Listed: band gaps of 10 crystals that contain gallium, computed with G0W0@PBE in VASP. The crystal structures had been relaxed with a different method, PBEsol, before these calculations. The mean atomic mass is given by the chemical formula alone and was not calculated.

| crystal | structure | mean atomic mass (u) | band gap (eV) |
|---|---|---|---|
| GaN | NiAs type | 42 | 2.126 |
| ScGa2InO6 | P3m1 | 40 | 3.349 |
| Ga3InS4 | Pm | 57 | 2.652 |
| Al2GaSb2As | Imm2 | 74 | 1.185 |
| Al5GaN6 | P3m1 | 24 | 4.985 |
| AlGa2InO6 | R3 | 38 | 4.428 |
| Ga3AlAs4 | Cm | 67 | 1.567 |
| Al2Ga3InN6 | P3m1 | 38 | 1.866 |
| AlGaO3 | R3c | 29 | 6.158 |
| AlGa2As3 | I-4m2 | 65 | 1.711 |

A higher mean atomic mass mostly goes with a smaller band gap here. The trend is not followed by Ga3InS4 and Al2Ga3InN6. The mean atomic mass of Ga3InS4 is higher (57 u, against 38 u for Al2Ga3InN6), while the band gap of Ga3InS4, at 2.652 eV, is larger than the 1.866 eV of Al2Ga3InN6.